# The effective hole mass and band gap of crystals that contain titanium

For 10 crystals that contain titanium, the effective hole mass and band gap were calculated with mBJ using VASP 6.6.1, and the results are collected in the table below. The crystal structures used in these calculations had previously been relaxed with PBEsol. The mean atomic mass requires no calculation. It is obtained from the formula of each crystal.

| crystal | hole mass (mₑ) | band gap (eV) | mean atomic mass (u) |
|---|---|---|---|
| TiPbTeO2 (P4mm) | 0.53 | 0.52 | 82.93 |
| ZrHfTi2Pb4O12 (I4mm) | 0.63 | 3.18 | 69.31 |
| Zr2TiSnPb4O12 (I4mm) | 0.75 | 3.30 | 68.49 |
| Hf2TiPb3O9 (P3m1) | 0.75 | 3.39 | 78.03 |
| Mg3Ti2O7 (Cmc2_1) | 1.32 | 3.91 | 23.39 |
| NaTiSnBiO6 (R3) | 1.91 | 3.02 | 49.45 |
| TiO2 (P4_2/mnm) | 2.51 | 2.73 | 26.62 |
| MgTiO3 (R3c) | 2.70 | 4.32 | 24.03 |
| TiZn2GeO6 (R3) | 2.93 | 3.33 | 34.73 |
| HfTiSiGeO8 (I-4m2) | 3.07 | 3.64 | 37.92 |

- Among these crystals, the effective hole mass is largest for HfTiSiGeO8 (3.07 mₑ) and smallest for TiPbTeO2 (0.53 mₑ).
- A tendency can be observed for the mean atomic mass to be lower in crystals whose effective hole mass is larger, though not without exceptions.
- HfTiSiGeO8 departs from this tendency: its effective hole mass is larger than that of Mg3Ti2O7 (3.07 mₑ against 1.32 mₑ), yet its mean atomic mass is higher (37.92 u against 23.39 u).
- Averaged over the 4 crystals that contain lead, the effective hole mass is 0.67 mₑ. For the others, the mean is 2.41 mₑ.